Crystals of space group P3m1: formation energies

This table covers 7 crystals of space group P3m1. Listed are formation energies, calculated at the rev-vdW-DF2 level with Quantum ESPRESSO 7.5. Mean atomic mass is taken from the formula and is not an output of the calculations.

```
crystal      formation energy (eV/atom)  mean atomic mass (u)
MoSnTe2S2                         −0.30                  89.0
AlGa2B3P6                          0.08                  32.1
CdGePCl                           −0.05                  62.9
HfWSe2S2                          −0.98                  97.4
Mo2TeSeS2                         −0.69                  77.1
CdPb2Cl6                          −1.24                  82.2
Zr2Mo3Sn2C3                        0.45                  74.4
```

Formation energy generally runs against mean atomic mass: crystals whose mean atomic mass is higher mostly have a lower formation energy. Compare MoSnTe2S2 and Mo2TeSeS2: MoSnTe2S2 has the higher mean atomic mass (89.0 u, 77.1 u), yet its formation energy of −0.30 eV/atom is higher than that of Mo2TeSeS2, −0.69 eV/atom. Of all entries, Zr2Mo3Sn2C3 shows the highest formation energy and CdPb2Cl6 the lowest: 0.45 eV/atom against −1.24 eV/atom.